### Band gaps of crystals of space group Imma

We calculated the band gaps of 9 crystals of space group Imma with LAK. The calculations used VASP 6.6.1. The table gives the results. The crystal structures were relaxed with PBEsol beforehand. The mean atomic mass comes from the chemical formula, not from the calculations.

| crystal | mean atomic mass (u) | band gap (eV) |
|---|---|---|
| ZnAlGaO4 | 32.3 | 4.14 |
| YAlO3 | 32.8 | 5.14 |
| K2Li2SeS | 33.9 | 3.79 |
| Co2CuS2O2 | 39.6 | 0.00 |
| LaAlO3 | 42.8 | 4.52 |
| BaZrGe2O7 | 44.2 | 3.08 |
| ZrHfC2 | 73.4 | 0.00 |
| ZrAlAu | 105.1 | 0.00 |
| HfSnTe4 | 134.6 | 0.00 |

The mean band gap is 3.38 eV among the 5 crystals that contain oxygen and 0.95 eV among the remaining ones. Crystals with a higher mean atomic mass tend to have a smaller band gap. An exception is LaAlO3. Its mean atomic mass of 42.8 u is higher than the 33.9 u of K2Li2SeS. Its band gap of 4.52 eV is larger than the 3.79 eV of K2Li2SeS. BaZrGe2O7 and Co2CuS2O2 form another counterexample. The mean atomic mass of BaZrGe2O7 is higher (44.2 u against 39.6 u), while its band gap is larger (3.08 eV against 0.00 eV).